The table holds calculated density and band gap. It covers 13 crystals that contain phosphorus. The calculations used r2SCAN in VASP.

```
crystal        structure  density (g/cm³)  band gap (eV)
Mo3As2P              R32             8.32           0.00
Nb2PC           P6_3/mmc             6.96           0.00
Ga6PN5              P3m1             5.66           0.00
Ga6PN5                Cm             5.66           0.00
In2PN              P-4m2             5.63           0.00
In6SbAs2P3         P-4m2             5.19           0.25
AlGa2InSb3P           P1             4.99           0.00
Cd2SiGeAs2P2          P1             4.81           1.15
Cu2SiP2             Pmmm             4.76           0.00
Ga2InP3           Cmc2_1             4.37           1.51
Al8In2SbAs4P5         Cm             3.66           1.08
Be3AsP              Pmm2             3.17           0.56
Al4GaP5              R3m             2.70           1.83
```

Mo3As2P has the highest density in the table, 8.32 g/cm³. Al4GaP5 has the lowest density, 2.70 g/cm³. In most cases a higher density goes with a smaller band gap. This is a tendency, not a law.

Compare In6SbAs2P3 and Cu2SiP2. The density of In6SbAs2P3 is higher: 5.19 g/cm³ against 4.76 g/cm³. But its band gap is larger: 0.25 eV against 0.00 eV. A close density does not imply a close band gap. For Cd2SiGeAs2P2 the values are 4.81 g/cm³ and 1.15 eV. For Cu2SiP2 they are 4.76 g/cm³ and 0.00 eV.